Results: minimum direct gap and mean nearest-neighbour distance of crystals that contain germanium

The table below lists the minimum direct gap and mean nearest-neighbour distance of 13 crystals that contain germanium, all calculated with r2SCAN in GPAW 26.7.0.

| crystal | minimum direct gap (eV) | mean nearest-neighbour distance (Å) |
|---|---|---|
| Si4Ge3Sn (Pmm2) | 0.6 | 2.4297 |
| Si5Ge3 (Pmm2) | 0.8 | 2.3817 |
| Ge3Te2Se (C2/m) | 0.2 | 2.8765 |
| Ge2Bi2Te4S (Cm) | 0.7 | 2.7254 |
| Si5Ge3 (Amm2) | 0.8 | 2.3821 |
| Si3Ge5 (P-43m) | 0.8 | 2.4145 |
| ZnCu2GeS4 (I-42m) | 0.8 | 2.2765 |
| GeSe2O6 (P2_1/c) | 4.7 | 1.7396 |
| GeO2 (P4_2/mnm) | 2.3 | 1.8796 |
| Si3Ge4Sn (Amm2) | 0.4 | 2.4305 |
| Si7Ge (P-43m) | 0.6 | 2.3669 |
| HfGe (zinc blende) | 0.4 | 2.6306 |
| Hf2SiGeO8 (Cmm2) | 3.4 | 1.8746 |

GeSe2O6 has the largest minimum direct gap in the table, at 4.7 eV, while Ge3Te2Se has the smallest minimum direct gap, at 0.2 eV. Crystals with a larger minimum direct gap mostly show a smaller mean nearest-neighbour distance, with some exceptions. This does not hold for Si3Ge5 and Si7Ge. The minimum direct gap of Si3Ge5 is larger (0.8 eV against 0.6 eV), but its mean nearest-neighbour distance of 2.4145 Å is larger than the 2.3669 Å of Si7Ge. Ge2Bi2Te4S and Si3Ge4Sn go against the tendency as well. With 0.7 eV, Ge2Bi2Te4S has the larger minimum direct gap (the figure for Si3Ge4Sn is 0.4 eV), but at 2.7254 Å its mean nearest-neighbour distance is larger than that of Si3Ge4Sn, 2.4305 Å. Averaged over the 3 entries that contain oxygen, the minimum direct gap comes to 3.5 eV, against 0.6 eV for the remaining crystals.